**Point defects in crystals that contain antimony: calculated change in volume per atom and distance to the site's neighbours**

In the following table you will find 9 point defects in crystals that contain antimony together with their change in volume per atom and distance to the site's neighbours. All of these numbers were calculated with MACE-MPA-0 in MACE 0.3.16.

```
crystal       crystal structure                                                               defect  change in volume (%)  mean distance to neighbours (Å)
In2SbAs                   P-4m2                                                             6.25% Zn                 -1.64                            2.611
Al2GaIn2Sb5                Imm2                                                               20% Sn                  1.19                            2.730
Al5GaSbAs3P2                 Cm                                                               10% Zn                  0.29                            2.504
AlInSbN                     R3m                                           Si-doped, cell of 28 atoms                  3.74                            2.413
GaAlSb2                    P3m1                                                             16.7% Si                 -0.31                            2.671
Nb6BiSb                    Pm-3                                           Ga-doped, cell of 32 atoms                 -0.70                            2.950
Ga5SbAs4                     Cm                                            P-doped, cell of 30 atoms                 -0.91                            2.403
Ga2InSb2As                I-4m2                                           Sn-doped, cell of 30 atoms                  0.16                            2.841
AlGa2InSb4                 Pmm2  Hg-doped, −1.6% biaxial strain in the (001) plane, cell of 32 atoms                  0.89                            2.791
```

If I sort the crystals by distance to the site's neighbours, the changes in volume per atom show no clear pattern along the list. Of all the crystals here, Ga-doped Nb6BiSb has the largest distance to the site's neighbours (2.950 Å), while P-doped Ga5SbAs4 has the smallest (2.403 Å).